## Density of states near the Fermi level and Fermi velocity in crystals of two elements

The density of states near the Fermi level and Fermi velocity of 11 crystals of two elements were calculated with WC in ABINIT 10.8.3 and are tabulated below. The crystal structures were relaxed beforehand with PBEsol.

| crystal | structure | DOS within 0.2 eV of the Fermi level (states/eV per atom) | mean Fermi velocity (×10⁵ m/s) |
|---|---|---|---|
| MnCo | P4/mmm | 1.1 | 3.6 |
| CoAg | P4/mmm | 1.1 | 2.9 |
| CrB2 | P6/mmm | 0.9 | 2.6 |
| MnCo | CsCl type | 0.8 | 3.4 |
| LuI2 | fluorite | 0.8 | 4.4 |
| CuO | P4_2/mmc | 0.6 | 2.9 |
| MoB2 | P6/mmm | 0.5 | 6.5 |
| PdTe2 | CdI2 type | 0.5 | 6.7 |
| AgO | P4_2/mmc | 0.4 | 3.6 |
| In2Pt | antifluorite | 0.4 | 11.4 |
| LuH2 | fluorite | 0.2 | 7.2 |

Averaged over the 3 crystals that contain cobalt, the density of states near the Fermi level is 1.0 states/eV per atom, compared with 0.5 states/eV per atom for the rest. The Fermi velocity broadly runs against the density of states near the Fermi level: crystals whose density of states near the Fermi level is higher mostly have a lower Fermi velocity. MnCo (P4/mmm) departs from this: its density of states near the Fermi level is higher than that of CuO (1.1 states/eV per atom against 0.6 states/eV per atom), yet its Fermi velocity is higher (3.6 ×10⁵ m/s against 2.9 ×10⁵ m/s).